The table lists the longitudinal speed of sound, transverse speed of sound and volume per atom of 14 crystals of space group I4/mmm, calculated with MACE-MPA-0 in MACE.

| crystal | longitudinal speed of sound (km/s) | transverse speed of sound (km/s) | volume per atom (Å³) |
|---|---|---|---|
| InAu2 | 2.832 | 1.066 | 19.984 |
| Y2InTl5 | 2.820 | 1.508 | 26.944 |
| ThCr2Ge2 | 4.047 | 1.782 | 18.348 |
| Ba2PdPbO4 | 4.017 | 2.097 | 18.185 |
| AlCd2Cu5 | 4.346 | 2.124 | 14.348 |
| Zn2AlCu5 | 4.692 | 2.264 | 12.746 |
| BaBe2As2 | 4.793 | 2.564 | 20.382 |
| Lu5YAl2N2 | 4.777 | 2.979 | 20.304 |
| MnCo2Ni4Pt | 5.670 | 3.131 | 11.910 |
| Ba4HfTi2SnO12 | 6.400 | 3.713 | 13.898 |
| Cr4FeRu3N2 | 6.711 | 3.753 | 10.940 |
| Al3Fe2 | 7.300 | 4.319 | 12.193 |
| Ca4ZnO5 | 7.413 | 4.388 | 13.397 |
| HfTi2CN2 | 7.891 | 4.697 | 10.576 |

The volume per atom ranges from 10.576 Å³ for HfTi2CN2 to 26.944 Å³ for Y2InTl5. There is a general tendency for the longitudinal speed of sound to be lower where the volume per atom is larger. The tendency does not hold for BaBe2As2 and Ba2PdPbO4. The volume per atom of BaBe2As2, 20.382 Å³, is larger than that of Ba2PdPbO4, 18.185 Å³, but its longitudinal speed of sound, 4.793 km/s, is higher than the 4.017 km/s of Ba2PdPbO4. A further case is given by Ca4ZnO5, whose volume per atom is 13.397 Å³ and thus larger than that of MnCo2Ni4Pt (11.910 Å³). Its longitudinal speed of sound, however, is higher: 7.413 km/s for Ca4ZnO5 against 5.670 km/s for MnCo2Ni4Pt.